The table below lists the net spin moments per atom of 17 crystals that contain titanium, as calculated with PBE in FLEUR MaX-R8.1. Prior to these calculations, each crystal structure was relaxed with PBEsol. It should be kept in mind that the mean atomic mass depends only on the formula and is not a computed result.

```
crystal               net moment per atom (μB)  mean atomic mass (u)
Ti2V2Mn2FeCo (P4mm)                      0.089                  52.8
TiCrCN (Cm)                              0.000                  31.5
Ti2FeSeS2 (C2)                           0.000                  49.1
ZrTiCu2 (P4mm)                           0.226                  66.5
Ti2Nb2CoRu3 (Fmmm)                       0.244                  80.5
TiNbCo4 (F-43m)                          0.125                  62.8
TiV3O8 (P2/m)                            0.249                  27.4
HfTiN2 (P-6m2)                           0.172                  63.6
TiCo (CsCl type)                         0.417                  53.4
BaTiIr6Si4 (P6/mmm)                      0.074                 120.9
Ti2CrAl12Mo (P4/mmm)                     0.100                  35.5
TiFeCo2 (Heusler)                        1.302                  55.4
TiNbCoRu (Imma)                          0.390                  75.2
TiNiO3 (R-3)                             0.400                  30.9
ZrHf2TiVN5 (Imm2)                        0.109                  61.7
Ti4Fe3Co (Im-3m)                         0.098                  52.2
Ti4CrN3 (P6_3/mmc)                       0.296                  35.7
```

If the crystals are sorted by net spin moment per atom, the values of mean atomic mass show no recognisable trend.